The table lists the mean nearest-neighbour distance and density of 10 crystals of three elements, calculated with PBE in GPAW. The mean atomic mass was not calculated but followed directly from the formula of each crystal.

| crystal | structure | mean nearest-neighbour distance (Å) | density (g/cm³) | mean atomic mass (u) |
|---|---|---|---|---|
| NaSbSe2 | R-3m | 2.9447 | 4.8 | 75.7 |
| Na2PdC2 | P-3m1 | 1.9671 | 3.2 | 35.3 |
| LaTiSi2 | Pmn2_1 | 2.6396 | 5.1 | 60.7 |
| NiIrSi | half-Heusler | 2.4038 | 10.8 | 93.0 |
| Ge4Sn3S7 | C2/m | 2.7117 | 4.7 | 62.2 |
| MnFePd2 | I-4m2 | 2.6628 | 9.5 | 80.9 |
| GaAlN2 | P4/mmm | 2.0966 | 5.6 | 31.2 |
| ZrTi3O8 | P-42m | 1.9129 | 4.8 | 30.2 |
| Nb3MoSi8 | P2/m | 2.6647 | 5.7 | 49.9 |
| TiSiC2 | P3m1 | 1.9445 | 3.5 | 25.0 |

On the whole, the mean atomic mass and the mean nearest-neighbour distance rose together: crystals whose mean atomic mass was higher mostly also had a larger mean nearest-neighbour distance. For NiIrSi and Ge4Sn3S7, the relation was reversed: NiIrSi had the higher mean atomic mass (93.0 u, compared with 62.2 u), yet its mean nearest-neighbour distance (2.4038 Å) was smaller than that of Ge4Sn3S7 (2.7117 Å).